# Transverse speed of sound and maximum zone-centre phonon frequency without LO shift computed for crystals of space group Immm

The transverse speed of sound and maximum zone-centre phonon frequency without LO shift of 16 crystals of space group Immm are given in the table. All of them were obtained from calculations with PET-OMAD-S in UPET 0.3.1.

| crystal | transverse speed of sound (km/s) | max. phonon at Γ, no LO shift (cm⁻¹) |
|---|---|---|
| CuAu3Sn2 | 1.385 | 153.74 |
| NbW2C3 | 3.368 | 664.39 |
| Ba3Se2S | 2.100 | 172.39 |
| La3Mo2N3O4 | 2.754 | 700.45 |
| HfTa2C3 | 3.388 | 655.32 |
| Cu2Pt | 1.860 | 212.74 |
| WMo3Si8 | 4.720 | 417.11 |
| MgPb2TeSe2 | 1.882 | 176.69 |
| ZrTi2C3 | 5.126 | 661.29 |
| Ta2AlGe | 2.310 | 336.63 |
| ZrTa2C3 | 3.616 | 644.37 |
| Sr2CuO3 | 3.197 | 523.31 |
| TiTa2C3 | 3.771 | 682.09 |
| Ta2NbC3 | 3.467 | 652.21 |
| MgAg2 | 1.807 | 231.37 |
| La3Si2N3O4 | 3.796 | 929.94 |

The maximum zone-centre phonon frequency without LO shift and the transverse speed of sound mostly move together in this table, with a higher maximum zone-centre phonon frequency without LO shift usually meaning a higher transverse speed of sound. Compare La3Mo2N3O4 with WMo3Si8: the maximum zone-centre phonon frequency without LO shift is 700.45 cm⁻¹ for La3Mo2N3O4 and 417.11 cm⁻¹ for WMo3Si8, so La3Mo2N3O4 has the higher maximum zone-centre phonon frequency without LO shift. Even so, its transverse speed of sound of 2.754 km/s is lower than the 4.720 km/s of WMo3Si8. Averaged over the 3 crystals that contain oxygen, the maximum zone-centre phonon frequency without LO shift is 717.90 cm⁻¹. For the remaining crystals the mean is 435.41 cm⁻¹. The maximum zone-centre phonon frequency without LO shift ranges from 153.74 cm⁻¹ for CuAu3Sn2 up to 929.94 cm⁻¹ for La3Si2N3O4.